The following table holds calculated values. It gives the minimum direct gaps for 8 crystals of space group P4/mmm that contain oxygen. The calculations used PBEsol in GPAW. The formula of each crystal gives its mean atomic mass. No calculation is involved in that value.

| crystal | minimum direct gap (eV) | mean atomic mass (u) |
|---|---|---|
| Ba2SrSn3O9 | 1.6 | 57.5 |
| Sr3Hf2TiO9 | 2.1 | 54.1 |
| TaInGe2O6 | 1.6 | 53.7 |
| BaHfAl2O6 | 2.5 | 46.6 |
| Mg3ZrHf2O9 | 1.1 | 44.3 |
| BaZrAl2O6 | 2.1 | 37.9 |
| BaTiAl2O6 | 0.9 | 33.5 |
| Ca3ZnO4 | 2.7 | 31.2 |

No clear link between the minimum direct gap and the mean atomic mass appears in this table. Ca3ZnO4 has the largest minimum direct gap in the table, at 2.7 eV. BaTiAl2O6 has the smallest, at 0.9 eV.